Using UPET at the PET-OMAD-S level, we have calculated the elastic constant C12, transverse speed of sound, minimum optical phonon frequency and formation energy of 15 crystals that contain iodine, and the table below sets them side by side.

| crystal | structure | C12 (GPa) | transverse speed of sound (km/s) | min. optical phonon at Γ (cm⁻¹) | formation energy (eV/atom) |
|---|---|---|---|---|---|
| LiAlPI | R3m | 26.5 | 1.65 | 68.0 | -0.1732 |
| Sn2SbI | P-6m2 | 21.1 | 1.61 | 49.1 | -0.2007 |
| CuI | wurtzite | 39.1 | 1.62 | 38.9 | -0.2466 |
| Cu2HgI4 | P-42m | 20.0 | 1.22 | 33.3 | -0.3455 |
| ScSnSe2I | I-4m2 | 40.8 | 1.44 | 23.4 | -0.8804 |
| CsHgIBr2 | P4/mmm | 17.8 | 1.40 | 10.3 | -1.0531 |
| Na6CdI8 | Fm-3m | 3.8 | 1.52 | 36.0 | -1.2419 |
| CsCdIBr2 | P4/mmm | 16.6 | 1.65 | 14.0 | -1.2543 |
| Cs2YAgI6 | P4/mmm | 8.0 | 1.18 | 13.8 | -1.3334 |
| Sr2BIN2 | R-3m | 33.2 | 1.68 | 43.3 | -1.3807 |
| Ba2PI | R-3m | 13.3 | 1.72 | 53.2 | -1.4770 |
| BaSrPI | R3m | 14.5 | 1.89 | 55.9 | -1.4872 |
| Ca2AsI | R-3m | 17.8 | 2.23 | 58.9 | -1.4893 |
| BaSrAsI | R3m | 14.1 | 1.74 | 54.1 | -1.5115 |
| CsKIBr | P4mm | 12.7 | 1.30 | 28.4 | -1.7180 |

In most cases, a crystal with a higher minimum optical phonon frequency also has a higher transverse speed of sound, though this should be read as a tendency rather than a strict rule. Looking closely, Na6CdI8 and CsCdIBr2 do not fit the pattern. The minimum optical phonon frequency is 36.0 cm⁻¹ for Na6CdI8 and 14.0 cm⁻¹ for CsCdIBr2, while the transverse speed of sound is 1.52 km/s for Na6CdI8 and 1.65 km/s for CsCdIBr2, so the transverse speed of sound of Na6CdI8 is lower. The transverse speed of sound is highest for Ca2AsI, where it reaches 2.23 km/s, and lowest for Cs2YAgI6, where it comes to 1.18 km/s. Although the minimum optical phonon frequency of CsCdIBr2, 14.0 cm⁻¹, is close to that of Cs2YAgI6, 13.8 cm⁻¹, the transverse speed of sound of the two is clearly different: 1.65 km/s against 1.18 km/s. Splitting the table into the 4 crystals that contain caesium and those that do not, we find mean values of the transverse speed of sound of 1.38 km/s and 1.67 km/s respectively.